**Table of elastic constant C33, density, elastic constant C44 and bulk modulus for crystals that contain scandium**

The table lists the elastic constant C33, density, elastic constant C44 and bulk modulus of 21 crystals that contain scandium. All values were calculated with MACE-MPA-0 in MACE.

| crystal | structure | C33 (GPa) | density (g/cm³) | C44 (GPa) | bulk modulus (GPa) |
|---|---|---|---|---|---|
| YSc2InN4 | I4/mmm | 340.86 | 5.711 | 125.8 | 185 |
| ScRh6AsP3 | P-6 | 242.59 | 8.613 | 19.9 | 181 |
| Sr2ScTaO6 | P4/mmm | 278.43 | 6.017 | 69.9 | 153 |
| ScAlO3 | P3m1 | 87.21 | 3.413 | 26.9 | 87 |
| Sc2BiIO4 | P4/mmm | 150.28 | 5.285 | 9.9 | 84 |
| Sc2N | I4_1/amd | 177.89 | 3.633 | 96.7 | 113 |
| Sc2Al3Pd3 | P-4m2 | 158.53 | 6.127 | 43.4 | 114 |
| ScFeO3 | R3c | 227.67 | 4.365 | 69.0 | 162 |
| Li2ScTaCo4 | R-3m | 229.58 | 7.579 | 45.6 | 133 |
| SrSc2B2O7 | R32 | 148.04 | 2.535 | 9.1 | 70 |
| ScFeAu2O4 | P-3m1 | 344.90 | 8.514 | 23.3 | 130 |
| Sc2CdSnO6 | P-6m2 | 92.20 | 5.074 | 39.1 | 111 |
| LiScPb2O6 | P-31m | 189.76 | 7.136 | 53.7 | 123 |
| ScPb2AsO6 | P4/mmm | 243.21 | 8.004 | 53.4 | 136 |
| ScInAg2O4 | P-3m1 | 282.21 | 6.138 | 13.2 | 107 |
| Sc2Ga5InN8 | P-42m | 176.94 | 5.361 | 76.9 | 128 |
| ScCrO3 | R32 | 281.49 | 4.320 | 95.7 | 194 |
| Sc3CuTe2S3 | P-62m | 41.27 | 3.055 | 3.0 | 39 |
| YSc3Ga3In2As9 | P31m | 113.44 | 5.772 | 24.8 | 72 |
| ScIn6BN8 | P-42m | 170.19 | 6.279 | 64.2 | 120 |
| ScMnIn2Ni4 | R-3m | 223.79 | 7.925 | 29.8 | 121 |

Sorted by elastic constant C33, the table starts with Sc3CuTe2S3 at 41.27 GPa. It ends with ScFeAu2O4 at 344.90 GPa. The table shows a tendency. A higher elastic constant C33 usually comes with a higher bulk modulus. Compare ScInAg2O4 with Sc2Ga5InN8. ScInAg2O4 has the higher elastic constant C33 of the two, 282.21 GPa against 176.94 GPa. Its bulk modulus is still lower, 107 GPa against 128 GPa. This pair is an exception. ScFeAu2O4 and ScRh6AsP3 likewise contradict the tendency. Of the two, ScFeAu2O4 has the higher elastic constant C33 (344.90 GPa versus 242.59 GPa). The bulk modulus of ScFeAu2O4 (130 GPa) is still lower than that of ScRh6AsP3 (181 GPa). A similar elastic constant C33 does not imply a similar bulk modulus. ScInAg2O4 has 282.21 GPa and ScCrO3 has 281.49 GPa. The bulk moduli are 107 GPa and 194 GPa.